### A table of band gap, shear modulus, Poisson's ratio and longitudinal speed of sound for crystals that contain tellurium

The table below collects the band gap, shear modulus, Poisson's ratio and longitudinal speed of sound of 12 crystals that contain tellurium, all of them calculated with PBEsol in the unnamed code.

```json
[
  {"crystal": "ZnBeTe2", "structure": "Pmc2_1", "band gap (eV)": 1.58, "shear modulus (GPa)": 30.69, "Poisson's ratio": 0.2643, "longitudinal speed of sound (km/s)": 4.2},
  {"crystal": "ZnInAsTe", "structure": "R3m", "band gap (eV)": 0.23, "shear modulus (GPa)": 24.59, "Poisson's ratio": 0.2968, "longitudinal speed of sound (km/s)": 3.9},
  {"crystal": "Zn2Cd4Te3S3", "structure": "C2", "band gap (eV)": 0.57, "shear modulus (GPa)": 18.35, "Poisson's ratio": 0.3444, "longitudinal speed of sound (km/s)": 3.8},
  {"crystal": "AlGa3Te2S4", "structure": "Cm", "band gap (eV)": 1.96, "shear modulus (GPa)": 19.81, "Poisson's ratio": 0.2093, "longitudinal speed of sound (km/s)": 3.6},
  {"crystal": "Zn2Cd2Te3Se", "structure": "C2", "band gap (eV)": 0.77, "shear modulus (GPa)": 19.01, "Poisson's ratio": 0.3259, "longitudinal speed of sound (km/s)": 3.6},
  {"crystal": "Zn2Cd4Te5S", "structure": "P1", "band gap (eV)": 0.67, "shear modulus (GPa)": 17.41, "Poisson's ratio": 0.3336, "longitudinal speed of sound (km/s)": 3.5},
  {"crystal": "AlGa2Cd3Bi3Te3", "structure": "Cm", "band gap (eV)": 0.00, "shear modulus (GPa)": 18.06, "Poisson's ratio": 0.3087, "longitudinal speed of sound (km/s)": 3.2},
  {"crystal": "ZnHg3Te2Se2", "structure": "Cm", "band gap (eV)": 0.00, "shear modulus (GPa)": 15.94, "Poisson's ratio": 0.3506, "longitudinal speed of sound (km/s)": 3.0},
  {"crystal": "Cd2Hg2Te3Se", "structure": "P3m1", "band gap (eV)": 0.00, "shear modulus (GPa)": 13.22, "Poisson's ratio": 0.3602, "longitudinal speed of sound (km/s)": 3.0},
  {"crystal": "Hg3TeSeS", "structure": "P3m1", "band gap (eV)": 0.00, "shear modulus (GPa)": 14.08, "Poisson's ratio": 0.3685, "longitudinal speed of sound (km/s)": 2.9},
  {"crystal": "Hg5Te4Se", "structure": "R3m", "band gap (eV)": 0.00, "shear modulus (GPa)": 13.82, "Poisson's ratio": 0.3556, "longitudinal speed of sound (km/s)": 2.8},
  {"crystal": "RbBiTe2", "structure": "P6_3/mmc", "band gap (eV)": 1.00, "shear modulus (GPa)": 14.60, "Poisson's ratio": 0.2728, "longitudinal speed of sound (km/s)": 2.8}
]
```

Averaged over the 4 crystals that contain mercury, the band gap comes to 0.00 eV, compared with 0.85 eV for the remainder. The band gap and the Poisson's ratio tend to run in opposite directions: where the band gap is larger, the Poisson's ratio is mostly lower. Compare Zn2Cd4Te3S3 and AlGa2Cd3Bi3Te3. Although the band gap of Zn2Cd4Te3S3 is larger (0.57 eV against 0.00 eV), its Poisson's ratio (0.3444) is higher than the 0.3087 of AlGa2Cd3Bi3Te3.

It is well established that PBEsol tends to give band gaps smaller than those found by measurement. Whether all of these crystals can be made is not something these calculations can tell, and several of them are known only on paper.